The following table summarizes the maximum shift of a host atom and outward shift of the neighbours of 10 point defects in crystals that contain germanium, as calculated with the unnamed code at the r2SCAN level.

```
crystal    crystal structure                                                                 defect  max. shift of a host atom (Å)  mean outward shift of neighbours (Å)
SiGe2Pb                   Cm                             Ge vacancy (site 3 of 4), cell of 31 atoms                           0.58                                 −0.29
SiGeSnN4                  Pm                      Si-on-Sn antisite (site 1 of 2), cell of 28 atoms                           0.42                                 −0.26
SiGeSn2                 P3m1            Si-on-Sn antisite (next to 3 Ge and 1 Si), cell of 32 atoms                           0.16                                 −0.16
SiGe2SnO8                 P1                              O vacancy (site 7 of 8), cell of 35 atoms                           0.49                                 −0.11
TiPtGe                   R3m  Ti vacancy, −0.5% biaxial strain in the (111) plane, cell of 23 atoms                           0.04                                  0.00
SrAlGeH                 P3m1                                           Sr vacancy, cell of 35 atoms                           0.14                                  0.01
TiSiGe                  C2/c                                    Ge-on-Ti antisite, cell of 36 atoms                           0.16                                  0.09
Ca3GeO                  Imma                            Ca vacancy (11-fold site), cell of 29 atoms                           0.41                                  0.10
HfGeO4                I4_1/a                                    Hf-on-Ge antisite, cell of 24 atoms                           0.19                                  0.18
GeS                        –                              S-on-Ge antisite, sheet, cell of 32 atoms                           0.64                                  0.22
```

The largest outward shift of the neighbours in the table is found for the S-on-Ge antisite in GeS (0.22 Å), and the smallest for the Ge vacancy in SiGe2Pb (−0.29 Å). No consistent trend linking the outward shift of the neighbours to the maximum shift of a host atom can be identified from the values listed. For the 5 crystals that contain silicon, the outward shift of the neighbours averages −0.15 Å, against 0.10 Å for all other entries.